### Point defects in crystals that contain aluminium: calculated maximum gap near the Fermi level and substitution energy

The table below lists the calculated maximum gap near the Fermi level and substitution energy of 9 point defects in crystals that contain aluminium. All values were obtained with PBEsol in Quantum ESPRESSO.

```
crystal     crystal structure                      defect  max. gap near the Fermi level (eV)  substitution energy (eV)
GaAlP2                   P3m1   O-doped, cell of 36 atoms                               0.484                      -1.7
Sc2Al2InN5                R3m  Ge-doped, cell of 40 atoms                               0.699                       0.2
AlN                  P6_3/mmc   O-doped, cell of 48 atoms                               3.155                       0.3
InAlSb2                 I-42d  Sn-doped, cell of 32 atoms                               0.430                       0.8
Al2GaIn2P5                R3m  Si-doped, cell of 30 atoms                               1.072                       1.8
Al4CO4                 Cmc2_1   F-doped, cell of 36 atoms                               3.428                       2.8
AlAgO2               P6_3/mmc   S-doped, cell of 32 atoms                               1.501                       3.9
ScAlN2                  P-3m1  Cd-doped, cell of 48 atoms                               0.286                       5.7
Ga3AlN4                    Pm  Pb-doped, cell of 32 atoms                               1.308                       5.9
```

Of all the entries, F-doped Al4CO4 reaches the largest maximum gap near the Fermi level, 3.428 eV, whereas Cd-doped ScAlN2 shows the smallest, 0.286 eV. Sorting the crystals by maximum gap near the Fermi level brings no visible order to their substitution energy. All defects considered are neutral, with energies given for atoms exchanged with the pure elements.